Bulk modulus, Young's modulus and minimum optical phonon frequency for a set of crystals of three elements

MACE-MPA-0 calculations in MACE gave the bulk modulus, Young's modulus and minimum optical phonon frequency listed here for 13 crystals of three elements.

| crystal | structure | bulk modulus (GPa) | Young's modulus (GPa) | min. optical phonon at Γ (cm⁻¹) |
|---|---|---|---|---|
| Pd5Si3Ge2 | C2/m | 78.1 | 43.8 | 37 |
| CaAl2Ga2 | Imm2 | 47.9 | 52.9 | 54 |
| VZnAs | C2 | 117.2 | 91.7 | 66 |
| Ga2Fe3Ag3 | Pmmm | 103.2 | 102.9 | 68 |
| PdPtGe2 | P4mm | 127.0 | 98.2 | 70 |
| Ir2SiGe | P2_1/m | 187.8 | 223.0 | 72 |
| Cr3Co3Bi2 | P-6m2 | 51.8 | 46.9 | 74 |
| VFe3N | P4/mmm | 196.1 | 227.1 | 74 |
| Ti2Sn3O10 | P4_2/mnm | 177.2 | 228.7 | 74 |
| Fe2BSb | P2_1 | 107.9 | 91.2 | 75 |
| Fe5CuPt2 | Cmmm | 171.7 | 148.2 | 77 |
| Co4NiSi10 | C2/m | 191.3 | 188.5 | 119 |
| NiMoSi | half-Heusler | 195.9 | 134.6 | 173 |

Crystals with a higher Young's modulus mostly have a higher bulk modulus as well. The trend fails for Ti2Sn3O10 against NiMoSi. With the higher Young's modulus (228.7 GPa against 134.6 GPa), Ti2Sn3O10 has the lower bulk modulus (177.2 GPa against 195.9 GPa). The Young's modulus is highest for Ti2Sn3O10, at 228.7 GPa, and lowest for Pd5Si3Ge2, at 43.8 GPa.